## Calculated minimum optical phonon frequency and heat capacity at 300 K of crystals of space group Pnma

The table below gives the minimum optical phonon frequency and heat capacity at 300 K for 11 crystals of space group Pnma, all of them calculated with PBEsol in VASP.

```
crystal  min. optical phonon at Γ (cm⁻¹)  isobaric heat capacity at 300 K (J/(K·mol of atoms))
BaCl2                                 32                                                  25.2
TiCu                                  53                                                  24.7
ScPdSi                                79                                                  23.6
NbPtSi                                83                                                  23.2
CuAsS                                 42                                                  23.1
HfWSi                                 98                                                  22.8
ZrNiSi                               143                                                  22.7
HfFeSi                               104                                                  22.5
TiPtSi                                77                                                  22.3
TiCoSi                               130                                                  22.2
NiB                                  179                                                  19.1
```

As a rule, though not without exception, a crystal with a higher heat capacity at 300 K has a lower minimum optical phonon frequency here. An exception is HfWSi: its heat capacity at 300 K of 22.8 J/(K·mol of atoms) is higher than that of TiPtSi (22.3 J/(K·mol of atoms)), but its minimum optical phonon frequency is higher, 98 cm⁻¹ compared with 77 cm⁻¹. The calculated minimum optical phonon frequency is lowest for BaCl2, with 32 cm⁻¹, and highest for NiB, with 179 cm⁻¹.